The values below are calculated, not measured. They give the Young's modulus, elastic constant C11, bulk modulus and density of 8 crystals of space group Pm-3m, from PBEsol runs in VASP 6.6.1.

```
crystal	Young's modulus (GPa)	C11 (GPa)	bulk modulus (GPa)	density (g/cm³)
Nb4C3N	515	726.17	325.3	8.05
Nb3VC4	540	719.35	318.1	7.44
Fe3NiN	193	287.98	155.1	7.80
In4C3N	175	249.57	148.9	7.95
Mg3ZnSeS3	125	147.51	78.5	3.68
Mg3SnO	122	134.41	75.1	4.21
Mg3PH3	95	120.59	54.4	1.62
Mg3GaP	53	93.51	45.3	2.54
```

Of all crystals here, Nb4C3N has the highest bulk modulus. Its value is 325.3 GPa. The lowest bulk modulus belongs to Mg3GaP, with 45.3 GPa. Sorted by bulk modulus, the crystals stand in exactly the same order as sorted by elastic constant C11. There is no exception.